We consider 8 crystals of space group C2 that contain phosphorus. Their volume per atom, density and formation energy, given in the table, are results of PET-MAD-S 1.6+D3(BJ) calculations carried out in UPET. The mean atomic mass is given for reference. It is determined by the formula rather than by the calculations.

| crystal | volume per atom (Å³) | mean atomic mass (u) | density (g/cm³) | formation energy (eV/atom) |
|---|---|---|---|---|
| Al7InAs2P6 | 21.4 | 40.0 | 3.10 | -0.6352 |
| Ga3In2P5 | 21.9 | 59.4 | 4.49 | -0.4430 |
| AlIn7As2P6 | 25.3 | 72.9 | 4.79 | -0.3975 |
| AlIn3Sb2P2 | 28.2 | 84.6 | 4.98 | -0.2560 |
| Ga2In2As3P | 24.4 | 78.1 | 5.31 | -0.4030 |
| TaNb3P4 | 15.6 | 72.9 | 7.75 | -1.1261 |
| TaNbP2 | 15.6 | 84.0 | 8.95 | -1.1080 |
| Ta3NbP4 | 15.5 | 95.0 | 10.17 | -1.0818 |

In most cases, the crystals whose formation energy is higher are also those whose volume per atom is larger. The tendency does not hold in every case. Compare Ta3NbP4 and TaNb3P4: the former has the higher formation energy (-1.0818 eV/atom against -1.1261 eV/atom), but its volume per atom is smaller (15.5 Å³ against 15.6 Å³). The mean formation energy is -1.1053 eV/atom among the 3 crystals that contain niobium and -0.4269 eV/atom among the rest. The highest formation energy in the table belongs to AlIn3Sb2P2 (-0.2560 eV/atom), the lowest to TaNb3P4 (-1.1261 eV/atom).